# Point defects in crystals that contain cadmium and their calculated substitution energy, distance to the site's neighbours, maximum atomic spin moment and change in volume per atom

All substitution energy, distance to the site's neighbours, maximum atomic spin moment and change in volume per atom values for the 8 point defects in crystals that contain cadmium below were calculated in the unnamed code at the HSE06 level.

<table>
<tr><th>crystal</th><th>crystal structure</th><th>defect</th><th>substitution energy (eV)</th><th>mean distance to neighbours (Å)</th><th>max. spin moment of an atom (μB)</th><th>change in volume (%)</th></tr>
<tr><td>Zn4CdTe4Se</td><td>Imm2</td><td>Sb-doped, cell of 50 atoms</td><td>2.9</td><td>2.972</td><td>0.3</td><td>0.939</td></tr>
<tr><td>Cd5S4O</td><td>I-4m2</td><td>P-doped, cell of 30 atoms</td><td>2.7</td><td>2.555</td><td>0.4</td><td>0.336</td></tr>
<tr><td>CdGeP2</td><td>I-42d</td><td>V-doped, cell of 32 atoms</td><td>-0.2</td><td>2.309</td><td>1.1</td><td>-0.071</td></tr>
<tr><td>CdO</td><td>rock salt</td><td>Cu-doped, cell of 32 atoms</td><td>1.4</td><td>2.227</td><td>0.7</td><td>-1.189</td></tr>
<tr><td>Cd2SnO4</td><td>Pbam</td><td>Al-doped, cell of 28 atoms</td><td>-0.6</td><td>1.950</td><td>0.3</td><td>-2.595</td></tr>
<tr><td>CdSiP2</td><td>I-42d</td><td>Bi-doped, cell of 40 atoms</td><td>2.6</td><td>2.760</td><td>0.2</td><td>1.290</td></tr>
<tr><td>CdSnO3</td><td>Pnma</td><td>Ga-doped, cell of 40 atoms</td><td>2.3</td><td>2.005</td><td>0.2</td><td>-1.092</td></tr>
<tr><td>Mg2CdSeS2</td><td>Cmc2_1</td><td>Au-doped, cell of 36 atoms</td><td>4.3</td><td>2.569</td><td>0.3</td><td>0.063</td></tr>
</table>

- There is a general tendency for the distance to the site's neighbours to be larger in crystals whose change in volume per atom is larger.
- This is not without exceptions. P-doped Cd5S4O, whose change in volume per atom of 0.336 % is larger than that of Au-doped Mg2CdSeS2 (0.063 %), has a distance to the site's neighbours of 2.555 Å, which is smaller than the 2.569 Å of Au-doped Mg2CdSeS2.
- Of all the crystals in the table, Sb-doped Zn4CdTe4Se shows the largest distance to the site's neighbours (2.972 Å) and Al-doped Cd2SnO4 the smallest (1.950 Å).
- Among the 4 crystals that contain oxygen, the distance to the site's neighbours averages 2.184 Å, whereas the others give a mean of 2.652 Å.